This entry lists 6 crystals with the rock-salt structure together with their product of resistivity and mean free path, Poisson's ratio, linear thermal expansion coefficient at 300 K and volume per atom, which I obtained from PBEsol calculations in Quantum ESPRESSO.

```json
[
  {"crystal": "VC", "resistivity × mean free path (×10⁻¹⁶ Ω m²)": 6.3, "Poisson's ratio": 0.2155, "linear thermal expansion at 300 K (×10⁻⁶/K)": 7, "volume per atom (Å³)": 8.715},
  {"crystal": "HfC", "resistivity × mean free path (×10⁻¹⁶ Ω m²)": 27.0, "Poisson's ratio": 0.2017, "linear thermal expansion at 300 K (×10⁻⁶/K)": 5, "volume per atom (Å³)": 12.242},
  {"crystal": "ScP", "resistivity × mean free path (×10⁻¹⁶ Ω m²)": 35.0, "Poisson's ratio": 0.2352, "linear thermal expansion at 300 K (×10⁻⁶/K)": 9, "volume per atom (Å³)": 18.053},
  {"crystal": "SnSb", "resistivity × mean free path (×10⁻¹⁶ Ω m²)": 8.9, "Poisson's ratio": 0.2923, "linear thermal expansion at 300 K (×10⁻⁶/K)": 17, "volume per atom (Å³)": 28.157},
  {"crystal": "HfB", "resistivity × mean free path (×10⁻¹⁶ Ω m²)": 6.9, "Poisson's ratio": 0.2839, "linear thermal expansion at 300 K (×10⁻⁶/K)": 6, "volume per atom (Å³)": 13.781},
  {"crystal": "YAs", "resistivity × mean free path (×10⁻¹⁶ Ω m²)": 55.1, "Poisson's ratio": 0.2324, "linear thermal expansion at 300 K (×10⁻⁶/K)": 10, "volume per atom (Å³)": 23.766}
]
```

Crystals with a larger linear thermal expansion coefficient at 300 K mostly have a larger volume per atom as well, though not without exceptions. An exception I find is VC, whose linear thermal expansion coefficient at 300 K (7 ×10⁻⁶/K) is larger than that of HfC (5 ×10⁻⁶/K) while its volume per atom (8.715 Å³) is smaller than that of HfC (12.242 Å³).